The following table summarises the maximum gap near the Fermi level, change in volume per atom and distance to the site's neighbours of 6 point defects in crystals that contain oxygen, each calculated with PBEsol0 as implemented in the unnamed plane-wave code.

| crystal | crystal structure | defect | max. gap near the Fermi level (eV) | change in volume (%) | mean distance to neighbours (Å) |
|---|---|---|---|---|---|
| Ti3PbO7 | P2_1/m | Sn-doped, cell of 44 atoms | 3.3 | -0.4 | 2.385 |
| BaZrO3 | cubic perovskite | H-doped, cell of 40 atoms | 4.9 | 0.2 | 2.156 |
| CaHf2PbO6 | Imm2 | Sr-doped, cell of 40 atoms | 5.2 | 0.7 | 2.533 |
| BaBiO3 | C2/m | 25% As | 2.4 | -6.1 | 1.852 |
| CaGe2O5 | Pbam | Se-doped, cell of 32 atoms | 3.5 | 6.0 | 2.280 |
| BaO | NiAs type | As-doped, cell of 48 atoms | 2.0 | 3.4 | 3.036 |

Knowing the maximum gap near the Fermi level of a crystal in this set tells one little about its change in volume per atom. Of all entries, Sr-doped CaHf2PbO6 shows the largest maximum gap near the Fermi level, at 5.2 eV, while As-doped BaO shows the smallest maximum gap near the Fermi level, at 2.0 eV.